This table holds elastic constant C44, basal-plane phonon-limited resistivity at 300 K, maximum zone-centre phonon frequency without LO shift and elastic constant C33 of 6 crystals that contain ruthenium, each computed with PBEsol using the unnamed code.

```
crystal,C44 (GPa),basal-plane phonon-limited resistivity at 300 K (μΩ cm),"max. phonon at Γ, no LO shift (cm⁻¹)",C33 (GPa)
NiIrRu2 (P3m1),113.4,9.18,275.7,566.15
NiCuRu (P3m1),89.0,12.44,276.1,395.41
NbAl2Ru3 (P-3m1),110.5,16.54,330.7,383.86
Al3NiIrRu (P4mm),124.3,7.86,408.6,367.75
AlCu2Ru (P-3m1),68.9,18.79,320.4,336.15
ZrRu2Si2 (I4/mmm),73.6,29.02,492.4,314.35
```

The basal-plane phonon-limited resistivity at 300 K tends to fall as the elastic constant C44 rises, with some exceptions. The comparison between NbAl2Ru3 and NiCuRu breaks the pattern. The elastic constant C44 is 110.5 GPa for NbAl2Ru3 and 89.0 GPa for NiCuRu, but the basal-plane phonon-limited resistivity at 300 K of NbAl2Ru3, 16.54 μΩ cm, is higher than the 12.44 μΩ cm found for NiCuRu.